**The band gap, density and volume per atom of crystals that contain magnesium**

With SOGGA in VASP 6.6.1, the band gap, density and volume per atom were calculated for 9 crystals that contain magnesium. The results are listed in the table.

```
crystal	structure	band gap (eV)	density (g/cm³)	volume per atom (Å³)
MgCdO2	P4/nmm	0.667	6.153	11.383
MgTe	zinc blende	2.343	3.802	33.171
MgTiO3	R-3	3.606	3.929	10.157
MgBi2O6	Cmmm	0.000	7.698	12.900
Mg2AlCuSe4	I-42m	1.382	4.027	23.452
MgHgTe2	P-4m2	0.622	5.931	33.606
MgBi2O6	P-42_1m	0.000	7.578	13.105
Mg2Zn3TeSe4	R3m	0.490	4.607	24.807
MgSe	zinc blende	2.509	3.298	25.998
```

Of all entries, the density of MgBi2O6 (Cmmm) is highest (7.698 g/cm³). That of MgSe is lowest (3.298 g/cm³). On the whole, the density is lower in crystals whose band gap is larger. The trend is not without exceptions. MgCdO2 is an exception. Its band gap is larger than that of Mg2Zn3TeSe4 (0.667 eV against 0.490 eV). Yet its density, 6.153 g/cm³, is higher than that of Mg2Zn3TeSe4, 4.607 g/cm³. The crystals that contain oxygen number 4. A mean density of 6.340 g/cm³ is found for them, against 4.333 g/cm³ for the rest.